Table of minimum optical phonon frequency, density of states near the Fermi level, basal-plane product of resistivity and mean free path and basal-plane Drude plasma energy for crystals that contain lanthanum

The table below lists the minimum optical phonon frequency, density of states near the Fermi level, basal-plane product of resistivity and mean free path and basal-plane Drude plasma energy of 7 crystals that contain lanthanum, as I calculated them with r2SCAN in the unnamed code.

| crystal | min. optical phonon at Γ (cm⁻¹) | DOS within 0.2 eV of the Fermi level (states/eV per atom) | basal-plane product of resistivity and mean free path (×10⁻¹⁶ Ω m²) | basal-plane Drude plasma energy (eV) |
|---|---|---|---|---|
| LiLaSi3 (I4mm) | −96.8 | 0.332 | 9.35 | 7.04 |
| LaGe2 (I4_1/amd) | 59.5 | 0.371 | 20.77 | 3.94 |
| LaSi2Ge2 (P-3m1) | 93.9 | 0.524 | 11.23 | 5.64 |
| LaRhSi3 (I4mm) | 128.7 | 0.335 | 16.58 | 4.35 |
| LaSi2 (I4_1/amd) | 106.8 | 0.430 | 14.14 | 5.04 |
| LaC2 (I4/mmm) | 282.1 | 0.325 | 14.97 | 5.25 |
| LaCd2Ge2 (P-3m1) | 60.8 | 0.469 | 16.50 | 4.54 |

Knowing the minimum optical phonon frequency of a crystal in this table tells little about its density of states near the Fermi level. Of the crystals listed, LaC2 has the highest minimum optical phonon frequency (282.1 cm⁻¹) and LiLaSi3 the lowest minimum optical phonon frequency (−96.8 cm⁻¹). Where the table gives a phonon frequency below zero, the frequency is in fact imaginary. I take this to mean that the structure is not stable in this form.